Calculated mean nearest-neighbour distance and density of crystals that contain aluminium

For 14 crystals that contain aluminium, the table gives the mean nearest-neighbour distance and density. These are calculated values, obtained with SevenNet-l3i5 in SevenNet. Unlike the other columns, the mean atomic mass needs no calculation of this kind, since the formula alone fixes it.

| crystal | structure | mean nearest-neighbour distance (Å) | density (g/cm³) | mean atomic mass (u) |
|---|---|---|---|---|
| AlGaBi2O6 | R3 | 2.01 | 8.5 | 61.1 |
| HfAlPd | half-Heusler | 2.67 | 8.8 | 104.0 |
| AlRu | CsCl type | 2.60 | 7.8 | 64.0 |
| V6AlSn | Pm-3 | 2.40 | 6.4 | 56.4 |
| LuAlSi2O7 | C2/c | 1.71 | 4.9 | 33.6 |
| Al2S3 | R-3c | 2.39 | 2.8 | 30.0 |
| Al2GaInN4 | P4mm | 2.00 | 5.7 | 36.8 |
| ScAlN2 | P4/mmm | 2.17 | 4.1 | 25.0 |
| Al2GaInSb2As2 | C2 | 2.58 | 4.7 | 79.0 |
| Al2InN3 | P6_3mc | 1.94 | 4.7 | 35.1 |
| Al2SiO5 | Cmcm | 1.79 | 3.5 | 20.3 |
| AlAsO4 | P3_121 | 1.72 | 3.2 | 27.7 |
| La2AlFeO6 | Fm-3m | 2.07 | 6.6 | 45.7 |
| Al5InN6 | C2/m | 2.00 | 5.0 | 27.8 |

There is a tendency for the mean nearest-neighbour distance and the mean atomic mass to rise together: crystals with a larger mean nearest-neighbour distance usually have a higher mean atomic mass. One exception: ScAlN2 has a larger mean nearest-neighbour distance than Al2InN3 (2.17 Å against 1.94 Å), while its mean atomic mass is lower (25.0 u against 35.1 u).